Density of states near the Fermi level, formation energy and c-axis Drude plasma energy for a set of crystals of space group I4mm

The table below holds the density of states near the Fermi level, formation energy and c-axis Drude plasma energy for 9 crystals of space group I4mm. All values are computed with PBEsol in GPAW 26.7.0.

| crystal | DOS within 0.2 eV of the Fermi level (states/eV per atom) | formation energy (eV/atom) | c-axis Drude plasma energy (eV) |
|---|---|---|---|
| AlWMo | 0.77 | -0.063 | 5.61 |
| BaGa3Cu | 0.42 | -0.377 | 4.56 |
| NaRhGe3 | 0.44 | -0.232 | 4.73 |
| MgRhGe3 | 0.34 | -0.252 | 3.29 |
| BaAuSi2Ge | 0.24 | -0.453 | 2.29 |
| BaCuGe3 | 0.21 | -0.407 | 2.17 |
| BaCuSn3 | 0.27 | -0.451 | 2.12 |
| BaIn2AuGe | 0.34 | -0.551 | 2.94 |
| BaAl3Cu | 0.47 | -0.223 | 4.34 |

The c-axis Drude plasma energy is highest for AlWMo, at 5.61 eV, and lowest for BaCuSn3, at 2.12 eV. I see a tendency for crystals with a higher density of states near the Fermi level to have a higher c-axis Drude plasma energy too, with some exceptions. This does not hold for BaCuSn3 and BaAuSi2Ge: BaCuSn3 has the higher density of states near the Fermi level of the two, 0.27 states/eV per atom against 0.24 states/eV per atom, and still the lower c-axis Drude plasma energy, 2.12 eV against 2.29 eV. Averaged over the 6 crystals that contain barium, the c-axis Drude plasma energy is 3.07 eV. For the rest it is 4.54 eV.